What follows is a table of work function and density of states near the Fermi level for 9 films with (001) faces, computed with r2SCAN in the unnamed code. Before these calculations, the structures were relaxed with PBEsol, which is a different method from the one used for the values here.

| crystal | crystal structure | film | work function (eV) | DOS within 0.2 eV of the Fermi level (states/eV per atom) |
|---|---|---|---|---|
| NiSi(001) | – | 9 Å, Ni at the surface | 4.802 | 0.28 |
| Mg2CdHg3(001) | – | 14 Å, Cd at the surface | 3.982 | 0.37 |
| Ni2RuSi6(001) | Immm | 5.8 Å | 5.024 | 0.44 |
| CoCu(001) | P2/m | 18.2 Å | 4.892 | 0.51 |
| Ni3Sn2Sb2(001) | C2/m | 5.1 Å | 4.325 | 0.52 |
| NiPd2RuGe2(001) | P-4m2 | 19.2 Å | 4.716 | 0.79 |
| Ga4Ru3(001) | C2/m | 9.6 Å | 4.249 | 0.80 |
| Ta6Mo(001) | C2/m | 14.5 Å | 3.776 | 1.00 |
| LaTiGe2(001) | Cmcm | 4.1 Å | 3.194 | 1.09 |

Of the crystals in the table, Ni2RuSi6(001) has the largest work function (5.024 eV) and LaTiGe2(001) the smallest work function (3.194 eV). On the whole, the density of states near the Fermi level goes down as the work function goes up: where the work function is larger, the density of states near the Fermi level is mostly lower. An example that does not fit is NiPd2RuGe2(001), whose work function of 4.716 eV is larger than the 3.982 eV of Mg2CdHg3(001), while its density of states near the Fermi level, at 0.79 states/eV per atom, is higher than the 0.37 states/eV per atom of Mg2CdHg3(001).